# Calculated change in volume per atom and distance to the site's neighbours of hafnium-doped crystals

The following table gives the change in volume per atom and distance to the site's neighbours of 12 hafnium-doped crystals, as calculated with PET-OMat-S in UPET.

| crystal | crystal structure | defect | change in volume (%) | mean distance to neighbours (Å) |
|---|---|---|---|---|
| Sr5Mg | R32 | Hf-doped, cell of 24 atoms | -3.183 | 3.7490 |
| ScNi2 | cubic Laves | Hf-doped, cell of 24 atoms | 0.070 | 2.8817 |
| ScTiCo4 | F-43m | Hf-doped, cell of 24 atoms | 0.957 | 2.8651 |
| TaAl3 | I4/mmm | Hf-doped, cell of 36 atoms | 0.842 | 2.8561 |
| Al5CuWMo | P4/mmm | Hf-doped, cell of 32 atoms | 1.687 | 2.7664 |
| Ta2NbSi6 | C222 | Hf-doped, cell of 36 atoms | 0.779 | 2.7534 |
| TiWSi2 | P-6m2 | Hf-doped, cell of 36 atoms | 1.025 | 2.6839 |
| NbCu3Se4 | P-43m | Hf-doped, cell of 32 atoms | 0.925 | 2.5298 |
| NbN | I4_1md | Hf-doped, cell of 36 atoms | 0.373 | 2.2652 |
| TaNbN2 | P-6m2 | Hf-doped, cell of 36 atoms | 0.432 | 2.2481 |
| LaYAl2O6 | R32 | Hf-doped, cell of 40 atoms | -1.808 | 2.1308 |
| BaSrScTaO6 | F-43m | Hf-doped, cell of 40 atoms | 0.216 | 2.0881 |

Ordering the crystals by distance to the site's neighbours did not bring their change in volume per atom into any evident pattern.